Crystals that contain germanium: volume per atom and density

The table lists the volume per atom and density of 13 crystals that contain germanium, calculated with PBEsol in GPAW 26.7.0. The column for mean atomic mass was derived from the chemical formula, not calculated.

```
crystal              volume per atom (Å³)  density (g/cm³)  mean atomic mass (u)
Rb2GeSnI6 (P4/mmm)                 43.139            4.325                 112.4
Cd2Ge2Bi2AsP (C2)                  28.183            6.584                 111.7
Ge3SnTe4 (Cm)                      27.233            6.456                 105.9
GeSn (Iba2)                        25.774            6.164                  95.7
Zr4Ge3Sn (P3m1)                    21.305            6.835                  87.7
Lu4PdGe8 (Pmm2)                    19.036            9.309                 106.7
Pt5Ru2Si2Ge2 (P3m1)                15.361           13.552                 125.4
Pt3Ge (C2/m)                       15.081           18.110                 164.5
TiVGe4 (F222)                      14.892            7.236                  64.9
ZrSi7Ge3C5 (Pm)                    13.474            4.358                  35.4
Ru2SiGe (Heusler)                  12.952            9.707                  75.7
Si2GeC3 (Cm)                       12.704            3.591                  27.5
Si2GeSnO8 (Pmmm)                    9.354            5.555                  31.3
```

A higher mean atomic mass generally went together with a larger volume per atom. Pt3Ge was an exception when compared with Ge3SnTe4. Its mean atomic mass was higher, 164.5 u against 105.9 u, and yet its volume per atom was smaller, 15.081 Å³ against 27.233 Å³. Pt5Ru2Si2Ge2 also departed from the tendency when compared with GeSn. Its mean atomic mass was higher (125.4 u against 95.7 u), but its volume per atom was smaller (15.361 Å³ against 25.774 Å³). A similar mean atomic mass did not mean a similar volume per atom: Rb2GeSnI6 and Cd2Ge2Bi2AsP had 112.4 u and 111.7 u, yet 43.139 Å³ and 28.183 Å³. The calculations did not settle whether every crystal listed can be made. Some are known only on paper.